## Outward shift of the neighbours, defect formation energy and maximum shift of a host atom for point defects in crystals that contain zinc, as calculated

The table below lists the outward shift of the neighbours, defect formation energy and maximum shift of a host atom of 16 point defects in crystals that contain zinc, all calculated with SevenNet-l3i5 in SevenNet.

| crystal | crystal structure | defect | mean outward shift of neighbours (Å) | defect formation energy (eV) | max. shift of a host atom (Å) |
|---|---|---|---|---|---|
| MgZnO2 | Cm | O vacancy (site 1 of 6), cell of 35 atoms | -0.05 | 5.7 | 0.303 |
| Mg2Zn3O5 | R3m | Zn vacancy (site 3 of 3), cell of 29 atoms | 0.29 | 5.3 | 0.327 |
| MgZnSi2N4 | P2_1 | N vacancy (site 1 of 4), cell of 31 atoms | -0.10 | 5.5 | 0.105 |
| BaZnAsF | P4/nmm | F vacancy, cell of 31 atoms | 0.16 | 5.1 | 0.180 |
| Zn2Cd3SeS4 | R3m | S vacancy (site 2 of 4), cell of 29 atoms | 0.07 | 3.1 | 0.733 |
| Ti2ZnPd | P4/mmm | Pd-on-Zn antisite, +2% biaxial strain in the (001) plane, cell of 32 atoms | 0.01 | -0.6 | 0.058 |
| Mg2ZnO3 | I4/mmm | Mg-on-Zn antisite, +0.75% biaxial strain in the (001) plane, cell of 30 atoms | -0.03 | -2.8 | 0.032 |
| BaSrZn2Ge2 | P-6m2 | Ba vacancy, cell of 23 atoms | -0.02 | 2.4 | 0.111 |
| MgZnCdO3 | P-3m1 | Cd-on-Mg antisite, cell of 48 atoms | 0.12 | 3.7 | 0.125 |
| Zn3Be2SeS4 | R3m | Se-on-S antisite (site 2 of 4), cell of 40 atoms | 0.08 | 0.5 | 0.103 |
| Zn5CdO6 | Pmm2 | Zn vacancy (site 2 of 3), cell of 23 atoms | 0.20 | 5.3 | 0.244 |
| CdZnS2 | P3m1 | Cd-on-Zn antisite, cell of 36 atoms | 0.16 | 0.2 | 0.165 |
| Mg2ZnCu3 | R-3m | Cu vacancy, cell of 23 atoms | -0.04 | 0.9 | 0.086 |
| ZnRh2O4 | spinel | Rh vacancy, cell of 55 atoms | 0.17 | 0.9 | 0.185 |
| Zn6TeSe3S2 | P3m1 | S-on-Se antisite (site 1 of 3), cell of 36 atoms | -0.10 | -0.2 | 0.103 |
| ZnCd5Se4S2 | P3m1 | Se-on-S antisite (site 2 of 2), cell of 36 atoms | 0.09 | 0.0 | 0.091 |

The defect formation energy is highest for the O vacancy in MgZnO2, at 5.7 eV, and lowest for the Mg-on-Zn antisite in Mg2ZnO3, at -2.8 eV. In most of the table, the maximum shift of a host atom grows with the defect formation energy, so that a higher defect formation energy tends to come with a larger maximum shift of a host atom. The N vacancy in MgZnSi2N4 and the S vacancy in Zn2Cd3SeS4 go against this. Although the N vacancy in MgZnSi2N4 has the higher defect formation energy of the two (5.5 eV and 3.1 eV), its maximum shift of a host atom of 0.105 Å is smaller than the 0.733 Å of the S vacancy in Zn2Cd3SeS4. The same kind of exception appears with the Cd-on-Mg antisite in MgZnCdO3 and the Rh vacancy in ZnRh2O4. Here the Cd-on-Mg antisite in MgZnCdO3 is the one with the higher defect formation energy, 3.7 eV as opposed to 0.9 eV, yet the maximum shift of a host atom of the Cd-on-Mg antisite in MgZnCdO3, 0.125 Å, is smaller than the 0.185 Å found for the Rh vacancy in ZnRh2O4. The energies below are for neutral defects, with atoms exchanged with the pure elements.